### Calculated net spin moment per atom and density of states near the Fermi level of crystals that contain strontium

Listed below are 9 crystals that contain strontium with their net spin moment per atom and density of states near the Fermi level, as computed with TPSS in VASP. Before these calculations, the structures had been relaxed with r2SCAN.

| crystal | structure | net moment per atom (μB) | DOS within 0.2 eV of the Fermi level (states/eV per atom) |
|---|---|---|---|
| Sr2HfFeO6 | Fm-3m | 0.2 | 0.39 |
| Sr2VO4 | I4/mmm | 0.1 | 0.32 |
| Sr2TaFeO6 | P4/mmm | 0.4 | 0.25 |
| Sr2CrO4 | I4/mmm | 0.3 | 0.40 |
| BaSrZrVO6 | F-43m | 0.1 | 0.32 |
| SrZrVPbO6 | F-43m | 0.1 | 0.33 |
| Sr2ZrRuO6 | I4/m | 0.2 | 0.27 |
| SrCaZrVO6 | F-43m | 0.1 | 0.31 |
| BaSrHfVO6 | F-43m | 0.1 | 0.34 |

The density of states near the Fermi level ranges from 0.25 states/eV per atom for Sr2TaFeO6 to 0.40 states/eV per atom for Sr2CrO4. The values show no systematic dependence of the net spin moment per atom on the density of states near the Fermi level. Calculations of this kind do not establish whether all of these crystals can be synthesized, and some of them exist only hypothetically.